Crystals of two elements: density, Grüneisen parameter and linear thermal expansion coefficient at 300 K

For 6 crystals of two elements I computed the density, Grüneisen parameter and linear thermal expansion coefficient at 300 K using r2SCAN as implemented in VASP. The values are collected below.

| crystal | structure | density (g/cm³) | Grüneisen parameter at 300 K | linear thermal expansion at 300 K (×10⁻⁶/K) |
|---|---|---|---|---|
| InNi | CsCl type | 9.5 | 2.6 | 17.1 |
| In2Pd | antifluorite | 8.5 | 2.0 | 13.9 |
| TiMo | Cmmm | 7.5 | 1.7 | 7.8 |
| NbAl | Cmmm | 5.9 | 1.5 | 7.4 |
| GaP | wurtzite | 4.1 | 0.7 | 5.0 |
| SrH2 | Pnma | 3.3 | 1.2 | 15.4 |

Of all entries, InNi comes out with the highest density (9.5 g/cm³), while SrH2 has the lowest (3.3 g/cm³). I see the Grüneisen parameter and the density rising together in most cases: a crystal with a larger Grüneisen parameter usually has a higher density. SrH2 does not fit this: its Grüneisen parameter is larger than that of GaP (1.2 against 0.7), yet its density is lower (3.3 g/cm³ against 4.1 g/cm³).